Calculated density and volume per atom for crystals that contain oxygen

For 8 crystals that contain oxygen, the density and volume per atom were calculated with SevenNet-0 using SevenNet, and the results are collected in the table below. Mean atomic masses are included for reference. They are fixed by the composition and do not come from the calculations.

\begin{tabular}{lrrrr}
\hline
crystal & structure & mean atomic mass (u) & density (g/cm³) & volume per atom (Å³) \\
\hline
PbSbAsO6 & P312 & 56 & 6.45 & 14.298 \\
Zr2NO & R-3m & 53 & 7.19 & 12.272 \\
ZrHf2TiO8 & Cm & 52 & 6.26 & 13.804 \\
MgTaO3 & cubic perovskite & 51 & 6.55 & 12.843 \\
Zr3HfO8 & Pmmm & 48 & 7.13 & 11.253 \\
YGaO3 & I4/mcm & 41 & 6.09 & 11.260 \\
YAl2InO6 & R32 & 35 & 5.67 & 10.351 \\
MgZnO2 & P-4m2 & 30 & 4.08 & 12.380 \\
\hline
\end{tabular}

Of the crystals listed, Zr2NO has the highest density, at 7.19 g/cm³, and MgZnO2 the lowest density, at 4.08 g/cm³. On balance, a higher density goes with a higher mean atomic mass in this set. One departure from the trend involves Zr3HfO8 and PbSbAsO6. The density is 7.13 g/cm³ for Zr3HfO8 and 6.45 g/cm³ for PbSbAsO6, whereas the mean atomic mass is 48 u and 56 u respectively, so the mean atomic mass of Zr3HfO8 is lower despite its higher density. Volume per atom decides the comparison here. At 14.298 Å³ for PbSbAsO6 and 11.253 Å³ for Zr3HfO8, it more than offsets the heavier atoms of PbSbAsO6, which is why PbSbAsO6 is less dense. A mean density of 6.86 g/cm³ is found for the 3 crystals that contain zirconium, and one of 5.77 g/cm³ for those that do not.